Set: 13 crystals that contain oxygen. Quantities: minimum direct gaps. Source: SCAN calculations in VASP 6.6.1. Before these calculations, the geometries were relaxed with PBE. Mean atomic mass is a property of the formula, not an output of the calculations.

| crystal | mean atomic mass (u) | minimum direct gap (eV) |
|---|---|---|
| Pb2Bi2O5 (P2_1/c) | 101.37 | 2.423 |
| Ba2Bi2O5 (P2_1/c) | 85.85 | 2.290 |
| PbZrO3 (P4mm) | 69.28 | 2.939 |
| ScInBi2O6 (R3) | 67.37 | 3.448 |
| TaNbAg2O6 (Cm) | 58.56 | 2.346 |
| KSn2BiO6 (Amm2) | 58.15 | 2.330 |
| YTaO4 (P2_1) | 55.64 | 3.726 |
| Ti2SnPbO6 (P4mm) | 51.76 | 2.447 |
| LaAl2BiO6 (R32) | 49.78 | 2.983 |
| BaTiO3 (P4mm) | 46.64 | 2.733 |
| Mg2HfTiO6 (Pmm2) | 37.10 | 3.511 |
| MgZn2O3 (P3m1) | 33.84 | 1.547 |
| TiVO3 (R3c) | 29.36 | 0.849 |

Of all entries, YTaO4 shows the largest minimum direct gap, 3.726 eV. At the other end is TiVO3, with 0.849 eV. The mean atomic mass gives no useful guide to the minimum direct gap for these crystals.